Table of work function and density of states near the Fermi level for films with (100) faces

The table lists the work function and density of states near the Fermi level of 9 films with (100) faces. All values were calculated with LDA in VASP. PBE was used for the preceding structure relaxation.

| crystal | crystal structure | film | work function (eV) | DOS within 0.2 eV of the Fermi level (states/eV per atom) |
|---|---|---|---|---|
| Zr3Si2(100) | P4/mbm | 7.1 Å | 3.802 | 1.131 |
| TiMo(100) | Cmmm | 6.3 Å | 3.909 | 1.544 |
| TiW2(100) | C2/m | 7.8 Å | 3.962 | 1.183 |
| CaCu2Si2(100) | I4/mmm | 6.1 Å | 4.337 | 0.363 |
| W2Mo3(100) | C2/m | 6.5 Å | 4.440 | 1.097 |
| Ni2B(100) | I4/mcm | 5.0 Å | 4.694 | 0.630 |
| W4BO(100) | I-4m2 | 6.5 Å | 4.813 | 0.464 |
| RuMoN2(100) | Pnnm | 7.4 Å | 5.100 | 0.545 |
| NiPdB(100) | Pmn2_1 | 7.7 Å | 5.326 | 0.519 |

Crystals with a larger work function mostly have a lower density of states near the Fermi level. The tendency has exceptions. Compare RuMoN2(100) with CaCu2Si2(100). The work function of RuMoN2(100) is larger, at 5.100 eV versus 4.337 eV. Its density of states near the Fermi level, at 0.545 states/eV per atom versus 0.363 states/eV per atom, is higher all the same.